### Results for crystals of space group R-3m that contain fluorine: density and lattice parameter c

For 14 crystals of space group R-3m that contain fluorine, the table gives the density and lattice parameter c, all calculated in VASP at the LDA level. As usual with LDA, the volumes are likely slightly smaller than measured and the densities slightly higher.

```
crystal    density (g/cm³)  c (Å)
Zr2HfWF12              4.9  23.79
RbLaF4                 4.7  21.29
AgBiF4                 7.5  18.57
NaYF4                  4.0  18.22
NaBiF4                 6.1  18.21
La2CF                  7.0  18.09
NaSbF4                 4.6  17.89
NaInF4                 4.9  17.70
NaTlF4                 6.6  17.61
NaAsF4                 4.1  17.35
VOF                    5.2  17.14
Y2CF                   5.7  16.93
NaPF4                  3.2  16.58
LiBiF4                 6.3  16.57
```

Knowing the lattice parameter c of a crystal here doesn't tell you much about its density. The series NaPF4 16.58 Å, NaAsF4 17.35 Å, NaSbF4 17.89 Å, NaBiF4 18.21 Å swaps one element for the next one down its group, and each time the lattice parameter c goes up.